The table below gives the density of states near the Fermi level and substitution energy of 6 vanadium-doped crystals, as calculated with r2SCAN in GPAW.

| crystal | crystal structure | defect | DOS within 0.4 eV of the Fermi level (states/eV per atom) | substitution energy (eV) |
|---|---|---|---|---|
| Hf2TiC3 | P-3m1 | V-doped, cell of 24 atoms | 0.2 | 1.175 |
| TiB2 | P6/mmm | V-doped, cell of 24 atoms | 0.2 | 1.105 |
| TiTaAl6 | Cmmm | V-doped, cell of 32 atoms | 0.3 | 0.234 |
| WMo2C3 | P-6m2 | V-doped, cell of 24 atoms | 0.2 | 0.061 |
| AlRu | CsCl type | V-doped, cell of 32 atoms | 0.7 | -0.142 |
| TiMoN2 | P3m1 | V-doped, cell of 32 atoms | 0.5 | -1.131 |

As a rule, the density of states near the Fermi level and the substitution energy move in opposite directions in this table, although individual crystals may depart from this. An exception is found in V-doped TiTaAl6 and V-doped WMo2C3. The density of states near the Fermi level of V-doped TiTaAl6 is higher (0.3 states/eV per atom against 0.2 states/eV per atom), but its substitution energy, at 0.234 eV, is higher than that of V-doped WMo2C3, at 0.061 eV. The energies given here are for neutral defects and assume exchange of atoms with the pure elements.